9 crystals of two elements with their band gap and effective electron mass, calculated with PBEsol in VASP 6.6.1.

```
crystal,band gap (eV),electron mass (mₑ)
AlCl3 (ReO3 type),0.68,0.2
Mg3Sb2 (Pn-3m),0.39,0.2
CdF2 (P3_121),2.06,0.3
GeO2 (P6_422),3.21,0.4
RbH (rock salt),2.69,0.5
SiO2 (P3_121),5.70,0.5
In5Cl9 (R-3c),2.61,0.5
PbF2 (fluorite),4.30,0.7
PbF2 (Pnma),4.21,0.9
```

On the whole, the larger the effective electron mass, the larger the band gap. Against the trend, In5Cl9 has a larger effective electron mass than GeO2, 0.5 mₑ against 0.4 mₑ, while its band gap of 2.61 eV is smaller than the 3.21 eV of GeO2.

The same holds for PbF2 (Pnma) against SiO2, where the effective electron mass is larger for PbF2 (Pnma) (0.9 mₑ against 0.5 mₑ) while the band gap is smaller (4.21 eV against 5.70 eV). 3 crystals contain fluorine. Their mean effective electron mass is 0.6 mₑ, that of the others 0.4 mₑ.